Point defects in crystals that contain magnesium: change in volume per atom and distance to the site's neighbours

For 9 point defects in crystals that contain magnesium, change in volume per atom and distance to the site's neighbours were calculated with MACE-MPA-0 using MACE. The results are listed below.

```
crystal    crystal structure                      defect  change in volume (%)  mean distance to neighbours (Å)
MgZn2O3                 P31m  Al-doped, cell of 36 atoms                  -0.2                            1.808
Mg4ZnO5                 C2/m  Al-doped, cell of 30 atoms                   0.7                            1.985
MgCdSn2O6                 R3   V-doped, cell of 40 atoms                  -1.2                            1.996
MgZnSn2O6                 R3  Sb-doped, cell of 40 atoms                   0.1                            2.035
Mg4TiSiO8               P3m1                     12.5% F                   2.1                            2.068
MgMnMo2N4              P-3m1  Cu-doped, cell of 32 atoms                  -0.3                            2.231
MgZn5O6                 C222   S-doped, cell of 24 atoms                   3.7                            2.264
Mg2VO4                spinel                    12.5% Cl                   9.8                            2.315
Mg6ZnCdO8               P2/m                     12.5% F                   5.3                            2.348
```

In most pairs of crystals, the one with the larger distance to the site's neighbours also has the larger change in volume per atom. Compare Cu-doped MgMnMo2N4 and Al-doped Mg4ZnO5: Cu-doped MgMnMo2N4 has the larger distance to the site's neighbours (2.231 Å, 1.985 Å), yet its change in volume per atom of -0.3 % is smaller than that of Al-doped Mg4ZnO5, 0.7 %. The same deviation appears for V-doped MgCdSn2O6 and Al-doped MgZn2O3. With 1.996 Å against 1.808 Å, the distance to the site's neighbours of V-doped MgCdSn2O6 is larger. Its change in volume per atom, -1.2 %, is nevertheless smaller than that of Al-doped MgZn2O3, -0.2 %. Mg2VO4 with 12.5% Cl has the largest change in volume per atom, 9.8 %, and V-doped MgCdSn2O6 the smallest, -1.2 %.